### Maximum atomic spin moment and gap between filled and empty levels in point defects in crystals that contain copper

Here we look at 6 point defects in crystals that contain copper. The table shows their maximum atomic spin moment and gap between filled and empty levels. We calculated these values with r2SCAN, using GPAW.

| crystal | crystal structure | defect | max. spin moment of an atom (μB) | gap between filled and empty levels (eV) |
|---|---|---|---|---|
| TaCu3S4 | P-43m | Ta vacancy, cell of 31 atoms | 0.106 | 0.00 |
| InCuO2 | R-3m | Ni-doped, cell of 28 atoms | 1.032 | 0.00 |
| Cu2WS4 | – | 25% As, sheet | 0.180 | 0.00 |
| Be2GaCuSe4 | I-42m | Co-doped, cell of 32 atoms | 1.777 | 0.57 |
| NbCu3Se4 | P-43m | Re-doped, cell of 32 atoms | 1.122 | 0.59 |
| GaCuSe2 | I-42d | V-doped, cell of 32 atoms | 1.902 | 0.85 |

- Now compare the maximum atomic spin moment with the gap between filled and empty levels. Crystals with a larger maximum atomic spin moment mostly have a larger gap between filled and empty levels as well. This is a tendency, not a strict rule.
- The trend has exceptions, and Co-doped Be2GaCuSe4 and Re-doped NbCu3Se4 are one example. Co-doped Be2GaCuSe4 has a larger maximum atomic spin moment than Re-doped NbCu3Se4 (1.777 μB versus 1.122 μB). Still, the gap between filled and empty levels of Co-doped Be2GaCuSe4 is smaller (0.57 eV versus 0.59 eV).
- Let us compare averages. The 3 crystals that contain selenium have a mean gap between filled and empty levels of 0.67 eV. The rest have a mean gap between filled and empty levels of 0.00 eV.